Below are 7 films with (001) faces that contain mercury with their mean nearest-neighbour distance and work function. The values come from calculations with PBE, run in GPAW.

```
crystal	film	mean nearest-neighbour distance (Å)	work function (eV)
InHg(001)	8 Å, In at the surface	3.1818	3.6
NaHg(001)	8 Å, Hg at the surface	3.1364	3.0
Na3HgPb2(001)	8 Å, Pb at the surface	3.1192	3.4
Na3Au2Hg(001)	8 Å, Au at the surface	3.0372	3.1
Na3Ga2Hg(001)	8 Å, Ga at the surface	2.9452	3.2
LiHg(001)	8 Å, Li at the surface	2.8448	3.0
ZnHg(001)	8 Å, Zn at the surface	2.7243	4.1
```

The mean nearest-neighbour distance and the work function show no clear relation in this table. The mean nearest-neighbour distance is largest for InHg(001) (3.1818 Å) and smallest for ZnHg(001) (2.7243 Å).